## Calculated maximum atomic spin moment and substitution energy of gold-doped crystals

For 8 gold-doped crystals, the maximum atomic spin moment and substitution energy were computed with PBEsol using GPAW, and the results are collected in the following table.

| crystal | crystal structure | defect | max. spin moment of an atom (μB) | substitution energy (eV) |
|---|---|---|---|---|
| FeAl2O4 | spinel | Au-doped, cell of 28 atoms | 3.58 | 2.54 |
| Cr2NiO4 | spinel | Au-doped, cell of 28 atoms | 2.55 | 2.27 |
| Fe2CuO4 | spinel | Au-doped, cell of 28 atoms | 1.34 | 2.67 |
| NiO | R-3m | Au-doped, cell of 28 atoms | 1.32 | 3.12 |
| MgZnGe2O6 | R3 | Au-doped, cell of 40 atoms | 0.50 | 5.17 |
| MgZnO2 | Pmmm | Au-doped, cell of 48 atoms | 0.46 | 7.60 |
| MgSe | zinc blende | Au-doped, cell of 54 atoms | 0.24 | 3.66 |
| Ge3N4 | P6_3/m | Au-doped, cell of 42 atoms | 0.23 | 6.72 |

The smallest maximum atomic spin moment was calculated for Au-doped Ge3N4, 0.23 μB, whereas Au-doped FeAl2O4 reaches the largest maximum atomic spin moment in the set, 3.58 μB. The maximum atomic spin moments roughly run against the substitution energies, with the smaller maximum atomic spin moments found mostly among the crystals of higher substitution energy. This does not hold for Au-doped FeAl2O4 compared with Au-doped Cr2NiO4. With a higher substitution energy, 2.54 eV versus 2.27 eV, Au-doped FeAl2O4 nonetheless has a larger maximum atomic spin moment, 3.58 μB versus 2.55 μB. For the subset of 3 crystals that contain magnesium, the average maximum atomic spin moment amounts to 0.40 μB, whereas the other crystals average 1.80 μB.

The defects are neutral, and their energies refer to atoms exchanged with the pure elements.